The table below lists the maximum shift of a host atom and defect formation energy of 8 point defects in crystals that contain silicon, all calculated with LDA in the unnamed plane-wave code.

| crystal | crystal structure | defect | max. shift of a host atom (Å) | defect formation energy (eV) |
|---|---|---|---|---|
| Hf2SiSnO8 | I-4m2 | Hf vacancy (4-fold site), cell of 23 atoms | 0.26 | 18.11 |
| Li2SiO3 | Cmc2_1 | Li vacancy, cell of 47 atoms | 0.21 | 5.71 |
| Pd2Si | P-62m | Si-on-Pd antisite (4-fold site), cell of 27 atoms | 0.23 | 4.92 |
| Si11Sn | R3 | Si vacancy (site 2 of 7), cell of 23 atoms | 0.58 | 3.05 |
| NiRuSi2 | P2_1 | Si-on-Ni antisite, cell of 32 atoms | 0.21 | 2.92 |
| CoPd2RuSi8 | P2/m | Si vacancy (next to 2 Co, 1 Pd, 1 Ru and 6 Si), cell of 23 atoms | 0.16 | 2.21 |
| RuSi | P2_13 | Ru vacancy, cell of 31 atoms | 0.16 | 0.22 |
| Si2Ge | Cm | Ge-on-Si antisite (site 2 of 8), cell of 24 atoms | 0.03 | −0.03 |

- Of the crystals in the table, the Hf vacancy in Hf2SiSnO8 has the highest defect formation energy, at 18.11 eV, and the Ge-on-Si antisite in Si2Ge has the lowest defect formation energy, at −0.03 eV.
- As a rule of thumb for this table, the defect formation energy is higher in crystals whose maximum shift of a host atom is larger.
- The Si vacancy in Si11Sn and the Li vacancy in Li2SiO3 go against this. Although the Si vacancy in Si11Sn has the larger maximum shift of a host atom of the two, 0.58 Å against 0.21 Å, its defect formation energy is lower, 3.05 eV against 5.71 eV.

Each defect is neutral, and its energy is computed for atoms exchanged with the pure elements.